# Calculated density of states near the Fermi level, maximum atomic spin moment and distance to the site's neighbours of point defects in crystals that contain ruthenium

The table lists the density of states near the Fermi level, maximum atomic spin moment and distance to the site's neighbours of 7 point defects in crystals that contain ruthenium. All values were calculated with PBE in Quantum ESPRESSO.

| crystal | crystal structure | defect | DOS within 0.4 eV of the Fermi level (states/eV per atom) | max. spin moment of an atom (μB) | mean distance to neighbours (Å) |
|---|---|---|---|---|---|
| SrRuO3 | Imma | 16.7% Cl | 0.53 | 0.8 | 2.40 |
| RuMo | WC type | Fe-doped, cell of 36 atoms | 0.96 | 1.6 | 2.73 |
| CoNiRu | P3m1 | 25% Au | 1.34 | 1.9 | 2.65 |
| Al4Cu2PtRu | Cmm2 | 25% Fe | 0.48 | 2.8 | 2.70 |
| SrRu2PbO6 | Imm2 | 16.7% N | 0.36 | 0.2 | 1.80 |
| FeRu2Si | Heusler | Co-doped, cell of 32 atoms | 0.66 | 3.0 | 2.52 |
| NiRuSi4 | P4/mmm | Mn-doped, cell of 24 atoms | 0.42 | 1.1 | 2.38 |

The distance to the site's neighbours ranges from 1.80 Å for SrRu2PbO6 with 16.7% N to 2.73 Å for Fe-doped RuMo. Crystals with a larger distance to the site's neighbours mostly have a higher density of states near the Fermi level as well. An exception is Al4Cu2PtRu with 25% Fe. Its distance to the site's neighbours is larger than that of Co-doped FeRu2Si (2.70 Å against 2.52 Å), but its density of states near the Fermi level is lower: 0.48 states/eV per atom against 0.66 states/eV per atom. Fe-doped RuMo and Al4Cu2PtRu with 25% Fe are close in distance to the site's neighbours (2.73 Å, 2.70 Å) but not in density of states near the Fermi level (0.96 states/eV per atom, 0.48 states/eV per atom).